**Crystals that contain arsenic: density, Young's modulus and bulk modulus**

For 17 crystals that contain arsenic I calculated the density, Young's modulus and bulk modulus with PET-OMAD-S+D3(BJ), using UPET 0.3.1, and collected the results in the table below.

| crystal | density (g/cm³) | Young's modulus (GPa) | bulk modulus (GPa) |
|---|---|---|---|
| RuAs2 (Pnnm) | 8.6 | 261.3 | 162.96 |
| HfRhAs (half-Heusler) | 11.2 | 160.2 | 175.56 |
| GaB2Sb2As (Imm2) | 6.1 | 143.4 | 93.32 |
| GaIn2AsN2 (Imm2) | 6.5 | 114.2 | 110.50 |
| Al3GaAs2P2 (Pm) | 3.6 | 100.7 | 78.65 |
| Al6SbAsP4 (Cm) | 3.1 | 98.9 | 78.51 |
| Al5Ga3In4As6P6 (P1) | 4.4 | 87.2 | 73.03 |
| Ga4In4As3P5 (Amm2) | 5.1 | 86.7 | 70.48 |
| Al5In2As6P (Cm) | 4.3 | 84.9 | 70.20 |
| Al2SbAs (Ima2) | 4.1 | 81.0 | 61.59 |
| Ga4In4As7P (Pm) | 5.5 | 78.0 | 64.20 |
| AlGa3BiAs3 (Amm2) | 5.8 | 74.9 | 61.15 |
| Al2In3As5 (Imm2) | 5.1 | 72.2 | 63.90 |
| AlIn2As3 (C222) | 5.2 | 69.8 | 62.63 |
| In6Sb2As3P (P31m) | 5.7 | 58.3 | 54.88 |
| Mg4AsCl5 (P-62m) | 2.4 | 32.7 | 38.54 |
| Mg4AsBr4Cl (P-6) | 3.3 | 25.4 | 34.24 |

In this set, RuAs2 has the highest Young's modulus, 261.3 GPa, and Mg4AsBr4Cl the lowest, 25.4 GPa. As a rough rule, crystals with a higher bulk modulus here also tend to have a higher Young's modulus, though not in every case. Al2In3As5 and Al2SbAs go against the trend. The bulk modulus is higher for Al2In3As5 (63.90 GPa versus 61.59 GPa), but the Young's modulus of Al2In3As5 (72.2 GPa) is lower than that of Al2SbAs (81.0 GPa).